Volume per atom, Drude plasma energy and basal-plane product of resistivity and mean free path computed for crystals of space group I4/mmm that contain indium

For 6 crystals of space group I4/mmm that contain indium, the table reports the volume per atom, Drude plasma energy and basal-plane product of resistivity and mean free path, computed at the PBEsol level in VASP.

| crystal | volume per atom (Å³) | Drude plasma energy (eV) | basal-plane product of resistivity and mean free path (×10⁻¹⁶ Ω m²) |
|---|---|---|---|
| Al3In | 18.6 | 12.2 | 5.35 |
| AlIn3 | 23.5 | 10.8 | 6.49 |
| InCuAg2 | 16.4 | 8.6 | 8.56 |
| InCuPd2 | 15.0 | 6.9 | 14.21 |
| InCo2Ni | 12.5 | 5.3 | 7.17 |
| BaIn4 | 29.3 | 3.7 | 27.84 |

Crystals with a higher Drude plasma energy tend to have a smaller basal-plane product of resistivity and mean free path, although the relation is not strict. InCuAg2 and InCo2Ni run against the tendency: with a Drude plasma energy of 8.6 eV against 5.3 eV, InCuAg2 has the higher Drude plasma energy, whereas its basal-plane product of resistivity and mean free path, 8.56 ×10⁻¹⁶ Ω m² against 7.17 ×10⁻¹⁶ Ω m², is larger.